## Table of change in volume per atom and substitution energy for point defects in crystals that contain zirconium

The data set covers 7 point defects in crystals that contain zirconium. For each of them the change in volume per atom and substitution energy were calculated in SevenNet 0.13.0 with SevenNet-0, and the results are listed in the table.

| crystal | crystal structure | defect | change in volume (%) | substitution energy (eV) |
|---|---|---|---|---|
| ZrGeO4 | F222 | F-doped, +1.5% biaxial strain in the (110) plane, cell of 30 atoms | 3.4 | −0.88 |
| ZrTiPb2O6 | Pmm2 | F-doped, cell of 30 atoms | 0.6 | −0.80 |
| ZrCr3Al2C2 | P3m1 | Mn-doped, cell of 32 atoms | −1.0 | −0.26 |
| ZrV2 | cubic Laves | Sc-doped, cell of 24 atoms | 0.4 | 0.21 |
| ZrN | rock salt | C-doped, cell of 32 atoms | 0.5 | 1.30 |
| Zr3O | P6_322 | F-doped, cell of 24 atoms | −0.2 | 1.54 |
| ZrHfSi2O8 | I-4m2 | B-doped, cell of 48 atoms | −1.4 | 3.31 |

The change in volume per atom is largest for F-doped ZrGeO4, with 3.4 %, and smallest for B-doped ZrHfSi2O8, with −1.4 %. Looking at the change in volume per atom and the substitution energy side by side, one tends to fall as the other rises: a larger change in volume per atom mostly comes with a lower substitution energy. An example that runs the other way is C-doped ZrN, whose change in volume per atom of 0.5 % is larger than the −1.0 % of Mn-doped ZrCr3Al2C2, while its substitution energy, 1.30 eV, is higher than the −0.26 eV found for Mn-doped ZrCr3Al2C2.

Defect energies in this data set are for neutral defects, with atoms exchanged with the pure elements.